### Sheets that contain sulfur: calculated minimum direct gap and mean nearest-neighbour distance

All values of minimum direct gap and mean nearest-neighbour distance in the table refer to 6 sheets that contain sulfur and were computed with SIESTA at the revPBE+D3(BJ) level.

| crystal | form | minimum direct gap (eV) | mean nearest-neighbour distance (Å) |
|---|---|---|---|
| Ga2SeS | single layer | 2.5 | 2.434 |
| In2SeS | single layer | 1.9 | 2.625 |
| SnSeS | 2 layers | 1.3 | 2.661 |
| BiSbTe2S | single layer | 1.1 | 2.943 |
| InSbTe2S | single layer | 0.8 | 2.866 |
| Sn4TeSe4S3 | 2 layers | 0.7 | 2.700 |

Of all entries, Ga2SeS shows the largest minimum direct gap, 2.5 eV, and Sn4TeSe4S3 the smallest, 0.7 eV. A smaller minimum direct gap is mostly found in crystals whose mean nearest-neighbour distance is larger. This trend does not hold for every pair, however. Of BiSbTe2S and Sn4TeSe4S3, BiSbTe2S has the larger mean nearest-neighbour distance (2.943 Å against 2.700 Å), yet its minimum direct gap (1.1 eV) is larger than that of Sn4TeSe4S3 (0.7 eV). For the 3 crystals that contain tellurium, the mean minimum direct gap amounts to 0.9 eV, whereas the other crystals have a mean of 1.9 eV.